Mean nearest-neighbour distance and Debye temperature of crystals of space group P-4m2

Listed below are the mean nearest-neighbour distance and Debye temperature of 8 crystals of space group P-4m2. All values were calculated with PBEsol using VASP 6.6.1.

```
crystal,mean nearest-neighbour distance (Å),elastic Debye temperature (K)
CdSnAs2,2.623,215.1
LiIn3As2Se2,2.585,215.7
Zn4Te3Se,2.568,233.2
LuYPt2Sb2,2.805,260.6
ZnPbP2,2.428,273.2
GaIn3P4,2.482,319.1
Si5Sn3,2.514,357.2
AlGa2InP4,2.387,402.3
```

The mean nearest-neighbour distance ranges from 2.387 Å for AlGa2InP4 to 2.805 Å for LuYPt2Sb2. The Debye temperature mostly decreases as the mean nearest-neighbour distance increases. LuYPt2Sb2 does not follow this tendency. Compared with LiIn3As2Se2, it has the larger mean nearest-neighbour distance (2.805 Å against 2.585 Å), but the higher Debye temperature (260.6 K against 215.7 K).